Calculated surface energy and mean nearest-neighbour distance for films with (11-20) faces that contain silver

This file holds surface energy and mean nearest-neighbour distance for 18 films with (11-20) faces that contain silver. The values come from EAM calculations run in LAMMPS.

```
crystal,crystal structure,film,surface energy (J/m²),mean nearest-neighbour distance (Å)
Ag6Au(11-20),R-3,11.4 Å,1.111,2.80
Ag(11-20),P6_3/mmc,5.7 Å,1.073,2.79
AlAg(11-20),R-3m,8.8 Å,1.123,2.78
Ag3Au(11-20),R-3m,5.8 Å,1.091,2.76
AgAu(11-20),R-3m,8.6 Å,1.132,2.75
AgAu2(11-20),P-3m1,7.2 Å,1.117,2.75
Ag3Pd(11-20),P-6m2,8.4 Å,1.200,2.74
Al3Ag(11-20),P-6m2,4.3 Å,1.147,2.73
AgPt(11-20),R-3m,9.7 Å,1.825,2.66
Al2CuAg(11-20),R3m,4.3 Å,1.286,2.65
AlCuAg2(11-20),P3m1,5.7 Å,1.208,2.64
Al3Cu3Ag(11-20),R3m,6.9 Å,1.254,2.61
Al3CuAg(11-20),P3m1,4.3 Å,0.998,2.61
CoAg(11-20),R-3m,9.5 Å,1.304,2.58
AlCoAg(11-20),P3m1,4.2 Å,1.383,2.57
NiAg(11-20),WC type,9.6 Å,1.150,2.55
Cu2Ag(11-20),P-3m1,5.4 Å,1.356,2.54
Cu3AgPt(11-20),R3m,4.1 Å,1.852,2.54
```

As a rule of thumb, a larger mean nearest-neighbour distance comes with a lower surface energy in this table. Some crystals do not follow it. Compare AgPt(11-20) and NiAg(11-20). AgPt(11-20) has the larger mean nearest-neighbour distance, 2.66 Å against 2.55 Å. But its surface energy is higher, 1.825 J/m² against 1.150 J/m².